## Surface energy, density of states near the Fermi level and net spin moment per atom across films with (110) faces, computed values

This report covers 14 films with (110) faces. Their surface energy, density of states near the Fermi level and net spin moment per atom were obtained from PBEsol calculations carried out with GPAW.

| crystal | crystal structure | film | surface energy (J/m²) | DOS within 0.2 eV of the Fermi level (states/eV per atom) | net moment per atom (μB) |
|---|---|---|---|---|---|
| Fe3Ni(110) | Fm-3m | 7.9 Å | 2.494 | 1.1 | 2.179 |
| Co(110) | fcc | 7.4 Å | 2.896 | 1.1 | 1.668 |
| Mn2AlAu(110) | Pmmm | 9.0 Å | 1.524 | 0.8 | 1.663 |
| FeCo2Pt3(110) | P4/mmm | 3.8 Å | 2.474 | 1.2 | 1.426 |
| MnNiSb(110) | half-Heusler | 10.3 Å | 1.451 | 0.3 | 1.333 |
| MnPtAs(110) | half-Heusler | 6.3 Å | 1.288 | 0.4 | 1.331 |
| FeNi2Pt(110) | Pmmm | 4.2 Å | 2.058 | 1.0 | 1.208 |
| MnAl(110) | P4/mmm | 11.6 Å | 2.197 | 0.7 | 1.194 |
| NbZn2Fe(110) | P4/mmm | 5.8 Å | 2.042 | 0.8 | 0.588 |
| Ni3Pt(110) | P4/mmm | 7.4 Å | 2.411 | 1.7 | 0.583 |
| Nb2CrFe(110) | P4/mmm | 6.5 Å | 2.745 | 1.0 | 0.444 |
| TiTaCoRu(110) | P4mm | 8.6 Å | 2.353 | 0.8 | 0.140 |
| V2MnCo(110) | P4/mmm | 8.1 Å | 2.765 | 0.9 | 0.109 |
| ZrGaCo2(110) | Heusler | 6.3 Å | 2.001 | 0.7 | 0.000 |

- Crystals with a higher surface energy tend to have a higher density of states near the Fermi level as well, though this is not a strict rule.
- An example that breaks the trend is V2MnCo(110), which has a higher surface energy than Ni3Pt(110) (2.765 J/m² and 2.411 J/m²) but a density of states near the Fermi level that is lower (0.9 states/eV per atom and 1.7 states/eV per atom).
- Among these crystals, MnPtAs(110) has the lowest surface energy, 1.288 J/m², while Co(110) has the highest surface energy, 2.896 J/m².
- The mean surface energy is 1.845 J/m² among the 5 crystals that contain manganese and 2.386 J/m² among the rest.